Band gap and electron affinity for a set of films with (110) faces that contain carbon

Calculations with HSE06@PBE in GPAW provide the band gap and electron affinity of the 6 films with (110) faces that contain carbon shown in the table below. Prior to these calculations, all structures were relaxed with r2SCAN.

| crystal | crystal structure | film | band gap (eV) | electron affinity (eV) |
|---|---|---|---|---|
| CaC2(110) | I4/mmm | 8.1 Å | 2.90 | 2.897 |
| C(110) | diamond | 13.8 Å, H-capped | 2.72 | 0.812 |
| SnC(110) | zinc blende | 5.4 Å, H-capped | 3.06 | 2.087 |
| SrC2(110) | I4/mmm | 8.7 Å | 3.04 | 2.456 |
| Al4CO4(110) | Cmc2_1 | 9.6 Å | 0.99 | 3.763 |
| SiC(110) | zinc blende | 15.4 Å, H-capped | 2.61 | 3.030 |

A larger electron affinity is, for the most part, accompanied by a smaller band gap. SrC2(110) departs from this tendency. Its electron affinity is larger than that of C(110) (2.456 eV against 0.812 eV), yet its band gap is larger (3.04 eV against 2.72 eV). The band gap is largest for SnC(110), at 3.06 eV, and smallest for Al4CO4(110), at 0.99 eV.